**Computed lattice parameter a and band gap for crystals of the CdI2 type that contain oxygen**

I've put the lattice parameter a and band gap of 9 crystals of the CdI2 type that contain oxygen into the table below. The figures come from rev-vdW-DF2 calculations run in VASP 6.6.1.

| crystal | a (Å) | band gap (eV) |
|---|---|---|
| HfO2 | 3.2276 | 4.454 |
| SnO2 | 3.2243 | 1.667 |
| PtO2 | 3.1515 | 1.234 |
| PdO2 | 3.0779 | 0.839 |
| TaO2 | 3.0389 | 0.000 |
| GeO2 | 2.9169 | 2.646 |
| NiO2 | 2.8118 | 0.724 |
| CoO2 | 2.8057 | 0.000 |
| SiO2 | 2.6980 | 5.961 |

I can't see any clear relation between lattice parameter a and band gap in this table. Compare HfO2 and SnO2: nearly equal in lattice parameter a (3.2276 Å, 3.2243 Å), yet clearly apart in band gap (4.454 eV, 1.667 eV). Going down the group in the series SiO2 5.961 eV, GeO2 2.646 eV, SnO2 1.667 eV, the band gap falls at every step.